Please find below the mean nearest-neighbour distance and surface energy of 16 films that contain sodium, which I calculated with SevenNet-0 in SevenNet.

```
crystal         crystal structure    film  mean nearest-neighbour distance (Å)  surface energy (J/m²)
Na2ZnGeO4(010)             C222_1   7.7 Å                               1.9033                  1.036
NaNiO2(100)                  C2/m   5.0 Å                               1.9419                  1.206
NaNbO3(11-20)                 R3c   8.2 Å                               1.9778                  0.819
Na2ZnSnO4(010)               C2/m   4.7 Å                               2.0609                  1.171
NaBiF6(001)                 Fm-3m   8.6 Å                               2.0676                  0.020
NaTaN2(11-20)                R-3m   4.7 Å                               2.1478                  1.797
NaBiO3(11-20)                 R-3  11.2 Å                               2.1537                  0.805
NaLuO2(001)              I4_1/amd   5.0 Å                               2.1869                  0.863
NaTmO2(001)              I4_1/amd   5.1 Å                               2.2059                  0.813
Na3Ag2F5(010)                Immm   9.7 Å                               2.3600                  0.240
NaCrSe2(11-20)               R-3m   7.4 Å                               2.5648                  0.540
Na2MnCl4(010)                Pbam  18.1 Å                               2.5944                  0.252
NaLaCd4P4(100)               P2/m   7.0 Å                               2.6484                  0.322
NaAs(100)              P2_12_12_1   8.9 Å                               2.7148                  0.290
NaSrP(10-10)                P-62m  13.3 Å                               2.9345                  0.534
KNaSe(110)           half-Heusler   5.2 Å                               2.9714                  0.181
```

Of the crystals in the table, NaTaN2(11-20) has the highest surface energy, at 1.797 J/m², and NaBiF6(001) has the lowest surface energy, at 0.020 J/m². There is a general tendency for the surface energy to be lower where the mean nearest-neighbour distance is larger. For NaCrSe2(11-20) and NaBiF6(001) the tendency is reversed. The mean nearest-neighbour distance is 2.5648 Å for NaCrSe2(11-20) and 2.0676 Å for NaBiF6(001), while the surface energy is 0.540 J/m² and 0.020 J/m², so that the surface energy of NaCrSe2(11-20) is higher despite its larger mean nearest-neighbour distance. The 7 crystals that contain oxygen have a mean surface energy of 0.959 J/m², the others one of 0.464 J/m².